Results for crystals of space group I4/mmm: density of states near the Fermi level and mean nearest-neighbour distance

This entry records the density of states near the Fermi level and mean nearest-neighbour distance of 8 crystals of space group I4/mmm. The values came from vdW-DF3-opt1 calculations run in Quantum ESPRESSO 7.5.

```
crystal  DOS within 0.2 eV of the Fermi level (states/eV per atom)  mean nearest-neighbour distance (Å)
Ta2V                                                          1.51                               2.7149
Pt                                                            1.12                               2.7132
InNiSn                                                        0.41                               2.6955
NiAuSn                                                        0.66                               2.6752
NiAgSn                                                        0.64                               2.6670
NiPdSn                                                        0.69                               2.6584
Rh                                                            1.50                               2.6557
V3Ni2                                                         0.91                               2.4899
```

No clear relation between the density of states near the Fermi level and the mean nearest-neighbour distance was seen in this table. Of the crystals in the table, Ta2V had the largest mean nearest-neighbour distance (2.7149 Å) and V3Ni2 the smallest mean nearest-neighbour distance (2.4899 Å).